**Summary of Young's modulus, formation energy and electronic permittivity for crystals that contain germanium**

The following table gives the Young's modulus, formation energy and electronic permittivity of 11 crystals that contain germanium, as calculated in the unnamed plane-wave code with PBEsol.

| crystal | structure | Young's modulus (GPa) | formation energy (eV/atom) | electronic relative permittivity |
|---|---|---|---|---|
| Mg2SiGeN4 | I-4 | 221.62 | -0.947 | 4.8 |
| SiGe3N4O2 | P1 | 160.34 | -0.897 | 3.9 |
| Si3GePb2C6 | P31m | 285.54 | 0.574 | 9.5 |
| ZrSi4GeN8 | C2/m | 418.57 | -0.806 | 6.8 |
| Ba2SiGeN4 | I-4 | 133.60 | -0.883 | 6.3 |
| MgGePN | P3m1 | 103.45 | -0.421 | 8.0 |
| SiGeSnN4 | Pm | 164.80 | -0.286 | 5.4 |
| Zr2Si3GeO12 | P2 | 64.59 | -2.790 | 2.9 |
| Hf2GeN4 | I-42d | 197.20 | -1.086 | 7.8 |
| Ba2ZrGeO6 | P4/mmm | 261.50 | -2.815 | 5.1 |
| Si2GeSnO8 | P1 | 40.65 | -2.167 | 2.7 |

At the upper end of the electronic permittivity values is Si3GePb2C6, with 9.5. At the lower end is Si2GeSnO8, with 2.7. In most cases, a higher formation energy goes together with a higher electronic permittivity. One exception: SiGeSnN4 has a higher formation energy than Hf2GeN4 (-0.286 eV/atom against -1.086 eV/atom), while the electronic permittivity of SiGeSnN4 is lower (5.4 against 7.8). A further exception appears for SiGe3N4O2 and Ba2ZrGeO6. Although the formation energy of SiGe3N4O2 (-0.897 eV/atom) is higher than that of Ba2ZrGeO6 (-2.815 eV/atom), the electronic permittivity of SiGe3N4O2, 3.9, is lower than the 5.1 found for Ba2ZrGeO6.